For 10 crystals of two elements, the volume per atom, density and density of states near the Fermi level given here were obtained from optB86b-vdW calculations carried out with VASP 6.6.1. Unlike the other columns, the mean atomic mass is derived from the formula rather than calculated.

```
crystal     structure  mean atomic mass (u)  volume per atom (Å³)  density (g/cm³)  DOS within 0.2 eV of the Fermi level (states/eV per atom)
Ga2Au    antifluorite                 112.1                 19.34            9.629                                                       0.32
TiNb             Cmmm                  70.4                 17.16            6.812                                                       1.69
WMo         CsCl type                 139.9                 15.76           14.741                                                       0.54
Pt2Si          I4/mmm                 139.4                 15.63           14.814                                                       0.25
TiPd7           Fm-3m                  99.1                 14.85           11.084                                                       1.12
V3W5            Im-3m                 134.0                 14.82           15.015                                                       0.54
V5Mo3          P4/mmm                  67.8                 13.94            8.078                                                       1.04
NiSi             Pmmn                  43.4                 11.60            6.211                                                       0.29
CoSi             Pnma                  43.5                 11.53            6.265                                                       0.59
BePd        CsCl type                  57.7                 11.18            8.569                                                       0.41
```

At one end of the range stands Ga2Au, whose volume per atom of 19.34 Å³ is the largest in the table, and at the other end BePd, with 11.18 Å³. In general, a higher mean atomic mass goes along with a larger volume per atom in this set. The tendency does not hold for every pair. V3W5 has the higher mean atomic mass (134.0 u against 70.4 u for TiNb), yet its volume per atom of 14.82 Å³ is smaller than that of TiNb, at 17.16 Å³. A mean volume per atom of 12.92 Å³ is found for the 3 crystals that contain silicon, against 15.29 Å³ for all other entries.